# Results for crystals that contain titanium: density, mean nearest-neighbour distance and minimum direct gap

This entry gives the calculated density, mean nearest-neighbour distance and minimum direct gap for 9 crystals that contain titanium, obtained with BEEF-vdW in VASP 6.6.1. The calculations do not produce the mean atomic mass. The formula alone determines it.

```
crystal	structure	density (g/cm³)	mean nearest-neighbour distance (Å)	minimum direct gap (eV)	mean atomic mass (u)
TiO2	rutile	4.105	1.9662	1.8	26.6
TiZnCu2Se2S2	Fmm2	4.496	2.3545	0.6	57.8
TiAlAgTe4	I-4	4.798	2.6814	0.9	99.0
HfTiGe2O8	I-4	6.737	1.8426	2.6	41.6
TiFe2Si	Heusler	6.766	2.4638	0.4	46.9
TiO2	I4_1/amd	3.744	1.9541	2.4	26.6
BaTiO3	R3m	5.700	2.0567	3.1	46.6
TiO2	C2/m	3.590	1.8656	2.9	26.6
TiO2	Fd-3m	1.776	1.8236	3.2	26.6
```

A higher mean atomic mass generally goes along with a larger mean nearest-neighbour distance in this table, although the trend is not strict. Compared with TiO2 (rutile), HfTiGe2O8 has a higher mean atomic mass (41.6 u against 26.6 u) and still a mean nearest-neighbour distance that is smaller (1.8426 Å against 1.9662 Å). No crystal here exceeds TiAlAgTe4 in mean nearest-neighbour distance (2.6814 Å), and none falls below TiO2 (Fd-3m) (1.8236 Å).